Defect formation energy and maximum shift of a host atom of tellurium interstitials: calculated values

The table below lists the defect formation energy and maximum shift of a host atom of 9 tellurium interstitials. All values were calculated with PBE in VASP 6.6.1.

| crystal | crystal structure | defect | defect formation energy (eV) | max. shift of a host atom (Å) |
|---|---|---|---|---|
| Bi2TeO2 | I4/mmm | Te interstitial, cell of 26 atoms | 3.2 | 0.8 |
| Zn3TeSeS | P3m1 | Te interstitial, cell of 37 atoms | 2.4 | 1.6 |
| Mg8TeSe3S4 | P3m1 | Te interstitial, cell of 49 atoms | 1.8 | 1.8 |
| ZnCdHgTe3 | Imm2 | Te interstitial, cell of 31 atoms | 1.5 | 1.0 |
| Mg3CdTe4 | P-43m | Te interstitial, cell of 33 atoms | 1.5 | 1.4 |
| Na2Te | antifluorite | Te interstitial, cell of 25 atoms | 1.4 | 1.2 |
| GeSb4Te7 | P-3m1 | Te interstitial, cell of 37 atoms | 1.3 | 1.1 |
| Cd2TeS | P-4m2 | Te interstitial, cell of 33 atoms | 1.3 | 1.4 |
| MgZnTeSe | P3m1 | Te interstitial, cell of 37 atoms | 1.2 | 1.5 |

The defect formation energy ranges from 1.2 eV for the Te interstitial in MgZnTeSe to 3.2 eV for the Te interstitial in Bi2TeO2. In the present set, the maximum shift of a host atom offers no clear indication of the defect formation energy.

The defects are neutral, and their energies correspond to the exchange of atoms with the elements in their pure form.